Volume per atom, density and band gap of crystals of space group Cm that contain oxygen

Using VASP 6.6.1 with r2SCAN, we calculated the volume per atom, density and band gap for 10 crystals of space group Cm that contain oxygen. The table shows what came out.

```
crystal         volume per atom (Å³)  density (g/cm³)  band gap (eV)
HfTi2NbO8                     13.061              5.2            0.0
Lu2TiNbO7                     14.808              6.1            0.4
MgCdO2                        13.904              5.0            1.4
Mg2Zn3O5                      11.829              4.6            2.1
Sc2Al3InCd3O12                12.022              5.4            2.3
Ti4Pb2ClO9F                   13.653              5.8            2.6
MgZnSi2GeO8                   10.620              4.2            3.1
BaSr3Sn2O8                    15.338              5.9            3.5
LaYO3                         15.224              6.0            3.9
Sc2TiGeO7                     12.864              3.8            4.7
```

The largest volume per atom belongs to BaSr3Sn2O8 (15.338 Å³). The smallest volume per atom belongs to MgZnSi2GeO8 (10.620 Å³). Crystals with a higher density mostly have a larger volume per atom as well. Not every pair fits. Lu2TiNbO7 has a density of 6.1 g/cm³ and BaSr3Sn2O8 one of 5.9 g/cm³, so the density of Lu2TiNbO7 is higher, but the volume per atom of Lu2TiNbO7 is smaller: 14.808 Å³, compared with 15.338 Å³ for BaSr3Sn2O8. A similar exception appears for Mg2Zn3O5 and Sc2TiGeO7. Here the density of Mg2Zn3O5 is higher, 4.6 g/cm³ against 3.8 g/cm³ for Sc2TiGeO7, but the volume per atom of Mg2Zn3O5 is smaller: 11.829 Å³ compared with 12.864 Å³. Dividing the mean atomic mass, in u, by the volume per atom, in Å³, and multiplying by 1.6605 gives the density in g/cm³. The 3 crystals that contain magnesium have a mean volume per atom of 12.118 Å³, the others one of 13.853 Å³.